Fermi velocity, formation energy and density of states near the Fermi level of crystals that contain ruthenium

We tabulate the Fermi velocity, formation energy and density of states near the Fermi level for 11 crystals that contain ruthenium. Every entry was calculated. The method is PBE, and the program is Quantum ESPRESSO. Some of these crystals exist only on paper. Whether all of them can be made is not shown by such calculations.

```
crystal      structure  mean Fermi velocity (×10⁵ m/s)  formation energy (eV/atom)  DOS within 0.2 eV of the Fermi level (states/eV per atom)
RuRe             P-3m1                            5.47                      -0.036                                                      0.790
IrRu              Pmmn                            5.08                      -0.033                                                      0.918
Al2NiRu        Heusler                            4.39                      -0.664                                                      0.411
RuWMo2         Heusler                            3.82                       0.191                                                      1.305
AlGaCoRu          P4mm                            3.60                      -0.422                                                      0.591
CuRu           WC type                            3.48                       0.324                                                      1.314
YRuBi     half-Heusler                            3.20                      -0.255                                                      1.308
CoRuSi2           P4mm                            2.72                      -0.416                                                      0.621
TiTaCuRu         F-43m                            2.65                      -0.191                                                      0.805
AlNiAgRu         F-43m                            2.55                       0.038                                                      1.097
InRu2W         Heusler                            2.05                       0.159                                                      1.243
```

CuRu has the highest formation energy in the table, at 0.324 eV/atom. Al2NiRu has the lowest, at -0.664 eV/atom. Crystals with a higher density of states near the Fermi level mostly have a higher formation energy as well. This is a tendency, not a strict rule. An exception: YRuBi has a density of states near the Fermi level of 1.308 states/eV per atom, above the 0.918 states/eV per atom of IrRu. Its formation energy, -0.255 eV/atom, is lower than the -0.033 eV/atom of IrRu.